Worked example: mean nearest-neighbour distance and effective hole mass of crystals of space group P2_1/c

Using GPAW with PBEsol, mean nearest-neighbour distance and effective hole mass were computed for 18 crystals of space group P2_1/c, and these values make up the table below.

```
crystal     mean nearest-neighbour distance (Å)  hole mass (mₑ)
CsGaSe3                                    2.63           1.340
ZrS2                                       2.52           0.430
LuScAl2Se6                                 2.50           0.314
LaCuS2                                     2.45           0.452
WSe3                                       2.40           0.580
LuScAl2S6                                  2.36           0.560
RbBSe3                                     2.34           1.027
RbBS3                                      2.20           1.428
Pb2O3                                      2.18           2.358
NaBS2                                      2.04           0.731
YTaO4                                      2.01           3.346
ScTaO4                                     1.99           2.662
BiSbO4                                     1.99           1.229
Sn2Sb2O7                                   1.94           2.584
HfGeO4                                     1.93           1.870
SnSiO4                                     1.83           1.417
SrMgO4                                     1.73           2.534
PbS2O5                                     1.66           1.535
```

Of all entries, YTaO4 shows the largest effective hole mass (3.346 mₑ), while LuScAl2Se6 shows the smallest (0.314 mₑ). Effective hole mass and mean nearest-neighbour distance tend to move in opposite directions here, a larger effective hole mass mostly coming with a smaller mean nearest-neighbour distance. Against the tendency, YTaO4 combines a larger effective hole mass than PbS2O5 (3.346 mₑ against 1.535 mₑ) with a mean nearest-neighbour distance that is larger (2.01 Å against 1.66 Å). Among the crystals, 9 contain oxygen. Their mean effective hole mass is 2.171 mₑ, while that of the others is 0.762 mₑ.